Below are 8 point defects in crystals that contain indium with their outward shift of the neighbours, maximum shift of a host atom, defect formation energy and maximum gap near the Fermi level, all computed with PBE using Quantum ESPRESSO 7.5.

| crystal | crystal structure | defect | mean outward shift of neighbours (Å) | max. shift of a host atom (Å) | defect formation energy (eV) | max. gap near the Fermi level (eV) |
|---|---|---|---|---|---|---|
| GaInP2 | R3m | Ga-on-In antisite, cell of 28 atoms | -0.139 | 0.146 | -0.5 | 0.6 |
| InHF2 | P4/mmm | H vacancy, cell of 31 atoms | 0.205 | 0.221 | 0.4 | 1.4 |
| Sc3In2N5 | C2/m | N vacancy (next to 4 In and 2 Sc), cell of 29 atoms | 0.019 | 0.119 | 1.8 | 0.6 |
| YSc2In2N5 | R3m | N vacancy (next to 3 In and 3 Sc), cell of 29 atoms | 0.065 | 0.152 | 1.8 | 0.3 |
| Al2GaInO6 | Cm | In-on-Al antisite (6-fold site), cell of 30 atoms | 0.182 | 0.243 | 3.3 | 2.6 |
| AlInO3 | R32 | O vacancy (4-fold site), cell of 39 atoms | -0.091 | 0.369 | 3.3 | 2.1 |
| In2Si2O7 | C2/m | O vacancy (site 1 of 3), cell of 32 atoms | 0.058 | 0.596 | 4.7 | 2.3 |
| AlIn3O6 | R3 | In vacancy (site 2 of 3), cell of 39 atoms | 0.150 | 0.342 | 7.4 | 1.5 |

The highest defect formation energy belongs to the In vacancy in AlIn3O6, at 7.4 eV, and the lowest defect formation energy to the Ga-on-In antisite in GaInP2, at -0.5 eV. On the whole, the maximum shift of a host atom is larger for crystals whose defect formation energy is higher. The tendency fails for the N vacancy in Sc3In2N5 compared with the H vacancy in InHF2. Its defect formation energy is higher (1.8 eV against 0.4 eV), but its maximum shift of a host atom is smaller (0.119 Å against 0.221 Å). Mean defect formation energy: 4.7 eV for the 4 crystals that contain oxygen, 0.9 eV for the remaining ones. Reference for defect energies: neutral defects, atoms exchanged with the pure elements.